# Calculated outward shift of the neighbours and maximum shift of a host atom for point defects in crystals that contain indium

For 14 point defects in crystals that contain indium I calculated the outward shift of the neighbours and maximum shift of a host atom with SevenNet-0+D3(BJ), using SevenNet, and collected the results below.

```
crystal      crystal structure                                                                        defect  mean outward shift of neighbours (Å)  max. shift of a host atom (Å)
NaSrIn3P4                P-43m                                            P-on-In antisite, cell of 36 atoms                                  -0.5                           0.46
AlIn2SbAs2                P3m1                                   In vacancy (next to 4 As), cell of 23 atoms                                  -0.4                           0.37
AlGaIn2AsP3               Amm2                     P vacancy (next to 1 Al, 1 Ga and 2 In), cell of 31 atoms                                  -0.3                           0.53
Ga3InAs4                 P-43m                                           As-on-In antisite, cell of 32 atoms                                  -0.1                           0.09
AlInP2                   P-4m2                                            P-on-Al antisite, cell of 32 atoms                                  -0.1                           0.07
ScInO3                P6_3/mmc                                     O vacancy (3-fold site), cell of 29 atoms                                   0.0                           0.10
In2SeS                   P-3m1  In-on-S antisite, −1.5% biaxial strain in the (0001) plane, cell of 32 atoms                                   0.0                           0.27
Ga4InCu3O8                Pmm2                                     O vacancy (site 4 of 4), cell of 31 atoms                                   0.1                           1.02
GaInAs2                    R3m                   In-on-As antisite (next to 1 Ga and 3 In), cell of 28 atoms                                   0.1                           0.30
AlInHgTe4                  I-4                                           Te-on-In antisite, cell of 35 atoms                                   0.1                           0.16
LiInTe2                   P3m1                                           In-on-Li antisite, cell of 36 atoms                                   0.2                           0.24
In2CdO4                 spinel                                                  In vacancy, cell of 27 atoms                                   0.2                           0.26
Al2GaInN4                   Cm                                    Ga vacancy (site 1 of 2), cell of 31 atoms                                   0.2                           0.29
Sc3Zn2InO8                  Cm                                    Zn vacancy (site 1 of 2), cell of 27 atoms                                   0.2                           0.30
```

Outward shift of the neighbours and maximum shift of a host atom show no clear connection in this set of crystals.